Values of surface energy and mean nearest-neighbour distance were computed with MACE-MPA-0 in MACE for 8 films with (100) faces. They are listed below.

```
crystal,crystal structure,film,surface energy (J/m²),mean nearest-neighbour distance (Å)
AlCu(100),C2/m,10.8 Å,1.416,2.4798
HfO2(100),P4_2/nmc,9.0 Å,1.409,2.0702
Sr2NbRuO6(100),I4/m,8.4 Å,1.062,2.0676
GeSnO4(100),Cmmm,9.7 Å,1.027,1.9239
Al2PN(100),P-4m2,12.4 Å,0.870,2.0522
TiO2(100),P4_2/mnm,6.9 Å,0.660,1.8887
SrCaSb(100),I4/mmm,4.8 Å,0.418,3.1616
AlGa2Bi3(100),I-4m2,9.0 Å,0.316,2.7565
```

AlCu(100) has the highest surface energy (1.416 J/m²) and AlGa2Bi3(100) the lowest (0.316 J/m²). A clear trend of the surface energy with the mean nearest-neighbour distance is not found for these crystals.